This file covers 8 crystals of space group P3m1. Their band gaps are results of calculations with RPBE in VASP, not measured values. All calculations start from structures previously relaxed with PBE. The mean atomic mass is not a calculated result. It follows directly from the chemical formula.

```json
[
  {"crystal": "AlGa2N3", "band gap (eV)": 2.182, "mean atomic mass (u)": 34.7},
  {"crystal": "MgZnSeS", "band gap (eV)": 2.057, "mean atomic mass (u)": 50.2},
  {"crystal": "AlInAsP", "band gap (eV)": 0.857, "mean atomic mass (u)": 61.9},
  {"crystal": "InAlN2", "band gap (eV)": 0.642, "mean atomic mass (u)": 42.5},
  {"crystal": "Si3Ge5", "band gap (eV)": 0.382, "mean atomic mass (u)": 55.9},
  {"crystal": "TaSiC2", "band gap (eV)": 0.000, "mean atomic mass (u)": 58.3},
  {"crystal": "SiGe15", "band gap (eV)": 0.000, "mean atomic mass (u)": 69.8},
  {"crystal": "Zr2HfTaNb2N6", "band gap (eV)": 0.000, "mean atomic mass (u)": 67.6}
]
```

The band gap and the mean atomic mass broadly move in opposite directions: where the band gap is larger, the mean atomic mass is usually lower. The tendency does not hold for AlInAsP and Si3Ge5. Although the band gap of AlInAsP is larger (0.857 eV compared with 0.382 eV), its mean atomic mass, 61.9 u, is higher than that of Si3Ge5, 55.9 u. For the 3 crystals that contain silicon, the band gap averages 0.127 eV. The other crystals average 1.148 eV. These calculations do not indicate which of the crystals can actually be made. Some of the entries exist only on paper.